Calculated band gap, ionisation energy and electron affinity of films with (001) faces that contain chlorine

This table collects the calculated band gap, ionisation energy and electron affinity of 6 films with (001) faces that contain chlorine. Quantum ESPRESSO 7.5 serves for all calculations, which use HSE06. Before computing these values, we optimize the structures with PBEsol.

| crystal | crystal structure | film | band gap (eV) | ionisation energy (eV) | electron affinity (eV) |
|---|---|---|---|---|---|
| BaCl2(001) | – | 9 Å, Cl at the surface | 6.46 | 7.7 | 1.3 |
| Ba2BrCl3(001) | – | 9 Å, Br at the surface | 6.20 | 7.7 | 1.5 |
| RbCl(001) | rock salt | 16.4 Å | 6.01 | 6.9 | 0.9 |
| Ba2Cl3F(001) | – | 9 Å, F at the surface | 5.98 | 7.0 | 1.0 |
| CsCl(001) | rock salt | 6.9 Å | 5.78 | 6.6 | 0.9 |
| Ba2ICl3(001) | – | 9 Å, I at the surface | 5.46 | 7.3 | 1.8 |

A larger electron affinity mostly goes with a higher ionisation energy in this set. Compared with BaCl2(001), Ba2ICl3(001) has a larger electron affinity (1.8 eV against 1.3 eV), yet a lower ionisation energy (7.3 eV against 7.7 eV), contrary to the trend.